The formation energy and mean nearest-neighbour distance shown in the table for 10 crystals that contain nitrogen are not measured but computed, using MACE-MPA-0 as implemented in MACE. Unlike the other columns, the mean atomic mass is not computed from the calculations. It is fixed by the formula alone.

```
crystal         structure  mean atomic mass (u)  formation energy (eV/atom)  mean nearest-neighbour distance (Å)
ScGaInN3             I4mm                 45.25                       -0.50                                 2.10
Lu2BiN             P4/nmm                143.23                       -1.30                                 2.46
ScB4N5                R3m                 15.82                       -0.92                                 1.60
TaWN2               P-3m1                 98.20                       -0.57                                 2.19
ZrHfTa2Nb2N6           Cm                 75.12                       -1.31                                 2.20
Ga6As4PN               Pm                 63.58                       -0.28                                 2.30
MgZnSi2N4              Pc                 25.24                       -1.05                                 1.83
TaNb2AlCN3           Pmm2                 55.97                       -0.77                                 2.15
ZrSi5N8                Pm                 24.55                       -1.05                                 1.76
VN            zinc blende                 32.47                       -0.92                                 1.89
```

Crystals with a higher mean atomic mass tend to have a larger mean nearest-neighbour distance as well, although this is a tendency rather than a strict rule. A counterexample is provided by TaWN2, whose mean atomic mass of 98.20 u is higher than the 63.58 u of Ga6As4PN, while its mean nearest-neighbour distance (2.19 Å) is nevertheless smaller than the 2.30 Å of Ga6As4PN. The mean nearest-neighbour distance ranges from 1.60 Å for ScB4N5 up to 2.46 Å for Lu2BiN, so these two crystals mark the smallest and the largest mean nearest-neighbour distance in the table.